We computed minimum direct gaps with LDA in FLEUR for 10 crystals of space group Imm2, and the table gives the results. The geometries come from an earlier relaxation with PBEsol. The formula alone gives the mean atomic mass, so that column does not depend on the calculations.

```
crystal     mean atomic mass (u)  minimum direct gap (eV)
Cd3Te2Se                  111.90                    0.321
AlIn2As2P                  72.91                    0.371
In2BP3                     55.56                    0.461
Al2InSb3                   89.01                    0.655
AlGa2As3                   65.20                    0.664
Zn3Te2Se                   88.39                    0.895
YSc2In2N5                  47.85                    0.906
B3P2N                      18.06                    0.953
Al3Sb2As                   66.56                    1.046
Sc2AlIn2N5                 41.66                    1.441
```

- The largest minimum direct gap in the table belongs to Sc2AlIn2N5 (1.441 eV), the smallest to Cd3Te2Se (0.321 eV).
- If you compare crystals two at a time, the one with the higher mean atomic mass mostly has the smaller minimum direct gap.
- The tendency does not hold for Zn3Te2Se and In2BP3. The mean atomic mass is 88.39 u for Zn3Te2Se and 55.56 u for In2BP3, while the minimum direct gap is 0.895 eV and 0.461 eV respectively, so the minimum direct gap of Zn3Te2Se is larger.
- AlIn2As2P and Al2InSb3 form one more exception. Although Al2InSb3 has the higher mean atomic mass (89.01 u, compared with 72.91 u for AlIn2As2P), the minimum direct gap of Al2InSb3 is larger, at 0.655 eV against 0.371 eV.